**Numerical experiment: elastic constant C33 and elastic constant C12 of crystals that contain germanium**

PBE calculations in CP2K 2026.2 supplied the elastic constant C33 and elastic constant C12 of the 18 crystals that contain germanium in the following table. The mean atomic mass is not a calculated result. It follows directly from the chemical formula.

| crystal | structure | C33 (GPa) | C12 (GPa) | mean atomic mass (u) |
|---|---|---|---|---|
| YNbGe2O8 | I-4 | 232 | 152.51 | 37.92 |
| Pt2SiGe | P4/mmm | 185 | 151.41 | 122.72 |
| NiPtSiGe | P4mm | 292 | 143.54 | 88.62 |
| Zn2GePbO6 | R3 | 214 | 125.64 | 50.66 |
| WSiGe | I4mm | 391 | 116.45 | 94.85 |
| TaGeSnC | P3m1 | 215 | 101.83 | 96.08 |
| CoNi2Ge6 | I4/mmm | 148 | 81.70 | 68.01 |
| GeSnO4 | I-4m2 | 200 | 64.04 | 42.56 |
| Ge4Se3S | P4/mmm | 162 | 51.46 | 69.94 |
| GeSn2C | P3m1 | 143 | 42.83 | 80.52 |
| Si2Ge2PbC | P3m1 | 162 | 38.57 | 70.11 |
| SiGe3 | P-6m2 | 156 | 35.24 | 61.49 |
| GePb2C | R3m | 88 | 34.64 | 124.76 |
| Ge3Pb | P-6m2 | 92 | 32.17 | 106.27 |
| SiGe7Sn2 | R3m | 114 | 30.42 | 77.39 |
| Si3Ge3Sn4 | R3m | 101 | 29.18 | 77.70 |
| GeSnPb2 | R3m | 56 | 24.95 | 151.44 |
| Si2Ge3Sn | I-4m2 | 109 | 16.91 | 65.46 |

The highest elastic constant C12 belongs to YNbGe2O8 (152.51 GPa) and the lowest to Si2Ge3Sn (16.91 GPa). The elastic constant C12 and the elastic constant C33 broadly go together: crystals whose elastic constant C12 is higher mostly have a higher elastic constant C33.

The tendency fails for Pt2SiGe relative to WSiGe: the elastic constant C12 is higher for Pt2SiGe (151.41 GPa, as against 116.45 GPa), whereas the elastic constant C33 is lower (185 GPa, as against 391 GPa). For the 3 crystals that contain oxygen, the mean elastic constant C12 comes to 114.06 GPa. The remaining crystals average 62.09 GPa.